## Computed Debye temperature, mean nearest-neighbour distance and Poisson's ratio in crystals that contain tin

Calculations with SevenNet-0, performed in SevenNet, provide the Debye temperature, mean nearest-neighbour distance and Poisson's ratio of the 7 crystals that contain tin gathered in the following table.

| crystal | elastic Debye temperature (K) | mean nearest-neighbour distance (Å) | Poisson's ratio |
|---|---|---|---|
| Si9Sn (I-4) | 438.64 | 2.3834 | 0.29 |
| CeSnO4 (C2/c) | 422.24 | 2.1085 | 0.31 |
| SnO2 (I4_1/amd) | 360.72 | 2.0873 | 0.37 |
| Si5Sn2C (P-42m) | 306.11 | 2.1574 | 0.35 |
| TiSnS4 (Imma) | 257.53 | 2.4731 | 0.29 |
| Cu2AgSn (Amm2) | 186.17 | 2.7404 | 0.41 |
| Cu2SnPbTe4 (I-4) | 109.77 | 2.7043 | 0.41 |

Crystals with a higher Debye temperature tend to have a smaller mean nearest-neighbour distance. An example of an exception is provided by Si9Sn and SnO2. The Debye temperature is higher for Si9Sn (438.64 K) than for SnO2 (360.72 K), but the mean nearest-neighbour distance is larger for Si9Sn, at 2.3834 Å against 2.0873 Å. Among these crystals, Cu2AgSn has the largest mean nearest-neighbour distance, at 2.7404 Å, while SnO2 has the smallest, at 2.0873 Å.